### Table of maximum zone-centre phonon frequency without LO shift, lattice parameter a, density and lattice parameter b for crystals of space group Fmm2 that contain sulfur

We calculated maximum zone-centre phonon frequency without LO shift, lattice parameter a, density and lattice parameter b for 6 crystals of space group Fmm2 that contain sulfur. The method was PET-MAD-S 1.6. The program was UPET. The results are listed below.

| crystal | max. phonon at Γ, no LO shift (cm⁻¹) | a (Å) | density (g/cm³) | b (Å) |
|---|---|---|---|---|
| Ag2HgSnTe2S2 | 285 | 8.4068 | 6.09 | 8.8638 |
| ZnCu2PbSe2S2 | 286 | 7.9145 | 5.79 | 7.9293 |
| Na2HgSnTe2S2 | 311 | 8.4032 | 4.39 | 9.0180 |
| TiZnCu2Se2S2 | 390 | 7.7060 | 4.73 | 7.7456 |
| Au2HgSnTe2S2 | 287 | 8.3999 | 7.53 | 8.7858 |
| K2HgSnTe2S2 | 315 | 8.4342 | 3.97 | 9.0789 |

The maximum zone-centre phonon frequencies without LO shift mostly run against the densities. A crystal with a higher density usually has a lower maximum zone-centre phonon frequency without LO shift. TiZnCu2Se2S2 and Na2HgSnTe2S2 run against this tendency. The density of TiZnCu2Se2S2 is higher, at 4.73 g/cm³ against 4.39 g/cm³. Yet its maximum zone-centre phonon frequency without LO shift is higher, at 390 cm⁻¹ against 311 cm⁻¹.